The table below lists the maximum zone-centre phonon frequency without LO shift, mean nearest-neighbour distance and density of 8 crystals of space group Pmmm. All values were calculated with SevenNet-0 in SevenNet 0.13.0.

| crystal | max. phonon at Γ, no LO shift (cm⁻¹) | mean nearest-neighbour distance (Å) | density (g/cm³) |
|---|---|---|---|
| NaZnHI2 | 1315 | 2.5937 | 4.608 |
| Nb4P3C | 468 | 2.3778 | 6.533 |
| MgHfB4 | 725 | 2.0234 | 6.923 |
| Fe2Ni5Cu | 277 | 2.4776 | 8.699 |
| Fe2CoNi4Pd | 253 | 2.4901 | 9.075 |
| Co2NiPd | 258 | 2.4608 | 9.668 |
| FeCoPd2 | 191 | 2.6568 | 10.000 |
| FeCoAuPd | 168 | 2.7027 | 12.190 |

The density and the maximum zone-centre phonon frequency without LO shift mostly move in opposite directions. A crystal with a higher density usually has a lower maximum zone-centre phonon frequency without LO shift. Compare MgHfB4 and Nb4P3C: the density is higher for MgHfB4 (6.923 g/cm³ as opposed to 6.533 g/cm³), yet the maximum zone-centre phonon frequency without LO shift of MgHfB4 is higher, at 725 cm⁻¹ against 468 cm⁻¹. At the upper end of the density values is FeCoAuPd, with 12.190 g/cm³. At the lower end is NaZnHI2, with 4.608 g/cm³.